## Calculated minimum direct gaps of crystals of four elements

For 17 crystals of four elements I computed the minimum direct gaps with mTASK. The calculations were carried out in VASP, and the table summarizes the results. For the geometries, I used structures relaxed beforehand with a different method, HSE06. The mean atomic mass column requires no calculation, as it is determined by the formula of each crystal.

```
crystal      structure  minimum direct gap (eV)  mean atomic mass (u)
SrZrAl2O6          R32                    4.792                 32.88
Li2InBS4           I-4                    4.677                 33.47
BaZrAl2O6          R32                    4.328                 37.85
ScTaPb2O6        Fm-3m                    4.167                 73.63
ScTaPb2O6       P2_1/c                    4.093                 73.63
ZrAl2PbO6          R32                    3.832                 44.84
CuCSN           P6_3mc                    3.729                 30.41
MgSnAsP     I2_12_12_1                    2.358                 62.23
GaCd2CuS4        I-42m                    1.806                 60.79
MgSnSbP     I2_12_12_1                    1.734                 73.94
Cd2Ge2AsP3          C2                    1.621                 67.24
Cd4HgTe4Se        Imm2                    1.257                123.96
InAu2BS4           I-4                    1.233                 80.98
Ga2CuAgSe4         I-4                    1.124                 78.34
MgSnBiP     I2_12_12_1                    1.085                 95.74
Cu2ZnSnS4          I-4                    1.084                 54.93
AlAuHg2S4        I-42m                    0.978                 94.17
```

I observe a general tendency for the minimum direct gap to be smaller in crystals whose mean atomic mass is higher, with some exceptions. I find a departure from this tendency in MgSnSbP and Cu2ZnSnS4. The mean atomic mass is 73.94 u for MgSnSbP and 54.93 u for Cu2ZnSnS4, so it is higher for MgSnSbP, yet the minimum direct gap of MgSnSbP, 1.734 eV, is larger than the 1.084 eV of Cu2ZnSnS4. The comparison of ScTaPb2O6 (Fm-3m) with GaCd2CuS4 runs against the tendency too: the mean atomic mass is higher for ScTaPb2O6 (Fm-3m) (73.63 u) than for GaCd2CuS4 (60.79 u), but the minimum direct gap of ScTaPb2O6 (Fm-3m) (4.167 eV) is larger than the 1.806 eV I calculate for GaCd2CuS4. At 4.792 eV, the minimum direct gap of SrZrAl2O6 is the largest in the table. The smallest minimum direct gap, 0.978 eV, belongs to AlAuHg2S4. Splitting the table, the 5 crystals that contain oxygen average 4.242 eV in minimum direct gap, while the others average 1.891 eV. In the series MgSnAsP 2.358 eV, MgSnSbP 1.734 eV, MgSnBiP 1.085 eV, where only one element changes down a group, the minimum direct gap falls at every step.